**Table of volume per atom and density for elemental crystals**

The following data cover 8 elemental crystals. For each, the table gives the volume per atom and density, calculated with OFR2 in VASP 6.6.1.

| crystal | volume per atom (Å³) | density (g/cm³) |
|---|---|---|
| Fe (bcc) | 10.9 | 8.51 |
| Ru (hcp) | 13.4 | 12.53 |
| Rh (fcc) | 13.6 | 12.61 |
| Pt (fcc) | 15.1 | 21.42 |
| W (bcc) | 15.8 | 19.35 |
| Nb (bcc) | 17.7 | 8.73 |
| Ta (Fd-3m) | 18.3 | 16.38 |
| Nb (Fd-3m) | 18.4 | 8.38 |

Among these crystals the volume per atom is largest for Nb (Fd-3m) and smallest for Fe, with values of 18.4 Å³ and 10.9 Å³. No clear connection between the volume per atom and the density can be seen in these data. All densities here follow from one relation: the mean atomic mass over the volume per atom. If the mass is in u and the volume in Å³, the factor 1.6605 converts the result to g/cm³.